In this exercise we work with 12 crystals that contain hydrogen, whose band gap, density and mean nearest-neighbour distance were computed at the PBE+D3 level in VASP.

| crystal | structure | band gap (eV) | density (g/cm³) | mean nearest-neighbour distance (Å) |
|---|---|---|---|---|
| BiHS | P4/nmm | 0.43 | 7.9 | 2.58 |
| LaHS | P4/nmm | 0.00 | 5.4 | 2.63 |
| Rb2Pb2H5Br | P4/mmm | 0.00 | 4.6 | 2.54 |
| Rb2Sn2H5Br | P4/mmm | 0.00 | 3.7 | 2.47 |
| SnH5CI3N2 | Amm2 | 0.56 | 3.6 | 1.72 |
| CsH | rock salt | 2.30 | 3.5 | 3.18 |
| Cs3RbH4 | Pm-3m | 1.85 | 3.3 | 3.14 |
| SnH5CBr3N2 | Amm2 | 0.85 | 3.1 | 1.64 |
| CsRbH2 | P4/mmm | 2.13 | 3.1 | 3.10 |
| CsRb3H4 | Pm-3m | 2.47 | 2.9 | 3.05 |
| RbH | rock salt | 2.90 | 2.7 | 2.99 |
| SnH5CN2Cl3 | Amm2 | 1.61 | 2.3 | 1.56 |

If the rows are compared pairwise, the one with the higher density usually has the smaller band gap. Against the tendency, CsH combines a higher density than SnH5CN2Cl3 (3.5 g/cm³ against 2.3 g/cm³) with a band gap that is larger (2.30 eV against 1.61 eV). Of all entries, BiHS shows the highest density (7.9 g/cm³), while SnH5CN2Cl3 shows the lowest (2.3 g/cm³).